Calculated degree of spin polarisation near the Fermi level, density of states near the Fermi level and net spin moment per atom for crystals that contain nitrogen

The values below were calculated, not measured. They cover degree of spin polarisation near the Fermi level, density of states near the Fermi level and net spin moment per atom for 6 crystals that contain nitrogen and were obtained with LDA in PySCF 2.15.1. Relaxation of the structures had been done with PBEsol, ahead of the calculations listed here. Mean atomic masses were taken from the formulas and were not a result of the calculations.

```
crystal  structure  degree of spin polarisation (%)  mean atomic mass (u)  DOS within 0.2 eV of the Fermi level (states/eV per atom)  net moment per atom (μB)
HfCrN2       P-6m2                            33.48                    65                                                       0.50                      0.43
Fe3NiN       Pm-3m                            55.27                    48                                                       0.99                      1.58
TmN      rock salt                            96.80                    91                                                       2.16                      0.99
TiVCrN3       P3m1                             7.65                    32                                                       0.55                      0.37
Mn3NiN       Pm-3m                             9.93                    48                                                       0.91                      1.54
PrN      rock salt                            97.75                    77                                                       3.10                      0.99
```

The degree of spin polarisation near the Fermi level ranged from 7.65 % for TiVCrN3 to 97.75 % for PrN. Where the degree of spin polarisation near the Fermi level was higher, the mean atomic mass was mostly higher too. Fe3NiN and HfCrN2 did not fit the tendency. Fe3NiN had the higher degree of spin polarisation near the Fermi level, 55.27 % against 33.48 %, and still the lower mean atomic mass, 48 u against 65 u.